**Formation energy, volume per atom and net spin moment per atom outside the frozen 4f shells calculated for crystals of space group P6/mmm**

The table below lists the formation energy, volume per atom and net spin moment per atom outside the frozen 4f shells of 11 crystals of space group P6/mmm, all calculated with PBE in VASP. Calculations with PBE usually give slightly larger volumes than measurement, and therefore slightly lower densities.

| crystal | formation energy (eV/atom) | volume per atom (Å³) | net moment per atom, without frozen 4f (μB) |
|---|---|---|---|
| ErNi3P2 | −0.747 | 13.5 | 0.0 |
| HoAl2Fe2Ge | −0.359 | 15.8 | 0.4 |
| PrMn3As2 | −0.357 | 16.4 | 0.9 |
| Dy3Fe4Ni9B2 | −0.335 | 13.1 | 0.7 |
| SmNi6Sn6 | −0.282 | 17.2 | 0.0 |
| NdGaCo4 | −0.194 | 14.7 | 0.7 |
| TbV6In4Ge2 | −0.147 | 17.8 | 0.0 |
| Tm5Mn6Co13C6 | −0.141 | 11.8 | 0.6 |
| SmCoNi3C | −0.136 | 12.6 | 0.0 |
| SmMn3FeSi | −0.123 | 15.1 | 1.2 |
| NdCr4B | 0.214 | 14.0 | 0.0 |

The volume per atom spans a range from 11.8 Å³ for Tm5Mn6Co13C6 up to 17.8 Å³ for TbV6In4Ge2. If one sorts the table by volume per atom, the formation energy shows no clear pattern along the list.